I calculated the mean nearest-neighbour distance, bulk modulus and Young's modulus of 14 crystals that contain zinc with PBEsol, using the unnamed code, and the table lists the results.

| crystal | mean nearest-neighbour distance (Å) | bulk modulus (GPa) | Young's modulus (GPa) |
|---|---|---|---|
| MgHf2ZnO6 (R3) | 2.031 | 161.2 | 163.92 |
| Sc2Zn2GaInO8 (Cm) | 1.994 | 158.9 | 129.27 |
| Zn3Be2SeS4 (I-4m2) | 2.232 | 82.3 | 108.51 |
| MgZnGeS4 (Imma) | 2.407 | 74.7 | 64.72 |
| Zn2GePbP4 (I-4) | 2.378 | 72.8 | 103.84 |
| Zn6TeSe3S2 (P2) | 2.423 | 72.7 | 90.21 |
| ZnTe2O5 (Pbcn) | 1.923 | 68.0 | 81.36 |
| Zn4TeSe2S (P3m1) | 2.421 | 62.2 | 72.10 |
| Zn5CdTe3Se3 (P3m1) | 2.519 | 53.0 | 54.84 |
| ZnCd3Te2S2 (Cmm2) | 2.506 | 52.2 | 46.95 |
| ThLa3Zn2 (Fmm2) | 3.011 | 51.1 | 53.05 |
| Mg4Zn2Te3S3 (Cm) | 2.464 | 48.1 | 45.27 |
| ZnCd2Te3 (Cmc2_1) | 2.688 | 43.9 | 43.78 |
| MgZn2Cd3Te6 (P31m) | 2.704 | 42.5 | 41.49 |

I see a general tendency for the mean nearest-neighbour distance to be smaller in crystals whose bulk modulus is higher. The mean nearest-neighbour distance of Zn3Be2SeS4 is larger than that of ZnTe2O5 (2.232 Å against 1.923 Å), even though Zn3Be2SeS4 has the higher bulk modulus (82.3 GPa against 68.0 GPa). The mean nearest-neighbour distance ranges from 1.923 Å for ZnTe2O5 to 3.011 Å for ThLa3Zn2.